Below are 9 crystals that contain scandium with their mean nearest-neighbour distance and band gap. The values come from calculations with LDA, run in SIESTA.

```
crystal   structure  mean nearest-neighbour distance (Å)  band gap (eV)
Sc2ZnPd     Heusler                                 2.80          0.000
ScCu2        I4/mmm                                 2.60          0.000
ScVMnCo        P4mm                                 2.47          0.000
Sc4GeC2         R3m                                 2.27          0.000
Sc4InN5        C2/m                                 2.19          0.627
Sc2GaN3        C2/c                                 2.16          0.819
YScAl2N4       Pmm2                                 2.09          0.634
ScInO3         R-3c                                 2.05          1.938
ScTaO4         P2/c                                 1.94          4.086
```

Where the band gap is larger, the mean nearest-neighbour distance is mostly smaller. Not every pair fits. For Sc2GaN3 the band gap is 0.819 eV, for YScAl2N4 it is 0.634 eV, so Sc2GaN3 has the larger band gap. Its mean nearest-neighbour distance, 2.16 Å, is still larger than that of YScAl2N4, 2.09 Å. Of these crystals, Sc2ZnPd has the largest mean nearest-neighbour distance, at 2.80 Å. ScTaO4 has the smallest mean nearest-neighbour distance, at 1.94 Å.